## Mean nearest-neighbour distance and density of states near the Fermi level of films that contain titanium

Table of mean nearest-neighbour distance and density of states near the Fermi level, calculated with PBEsol in VASP 6.6.1, covering 7 films that contain titanium.

| crystal | crystal structure | film | mean nearest-neighbour distance (Å) | DOS within 0.2 eV of the Fermi level (states/eV per atom) |
|---|---|---|---|---|
| ZrTi(100) | Pmmn | 6.1 Å | 2.8199 | 1.51 |
| TiSi(100) | Cmmm | 9.0 Å | 2.6164 | 0.77 |
| ZrTi2(10-10) | P6/mmm | 16.1 Å | 2.7362 | 1.36 |
| Ti2GaSeS2(100) | C2 | 14.1 Å | 2.4432 | 0.55 |
| Ti2Al3Rh3(111) | – | 9 Å, Rh at the surface | 2.5548 | 0.78 |
| Ti4CN3(11-20) | R-3m | 6.0 Å | 2.0023 | 0.50 |
| Ti5Ni3Pd2(010) | – | 10 Å, Pd at the surface | 2.4740 | 1.29 |

The highest density of states near the Fermi level in the table is that of ZrTi(100) (1.51 states/eV per atom), the lowest that of Ti4CN3(11-20) (0.50 states/eV per atom). Most crystals with a larger mean nearest-neighbour distance have a higher density of states near the Fermi level too, but the trend is not strict. The trend fails for TiSi(100) and Ti5Ni3Pd2(010). Although the mean nearest-neighbour distance of TiSi(100) is larger (2.6164 Å, against 2.4740 Å), its density of states near the Fermi level is lower, at 0.77 states/eV per atom against 1.29 states/eV per atom. Although Ti2GaSeS2(100) and Ti5Ni3Pd2(010) are close in mean nearest-neighbour distance, at 2.4432 Å and 2.4740 Å, their densities of states near the Fermi level of 0.55 states/eV per atom and 1.29 states/eV per atom are well apart.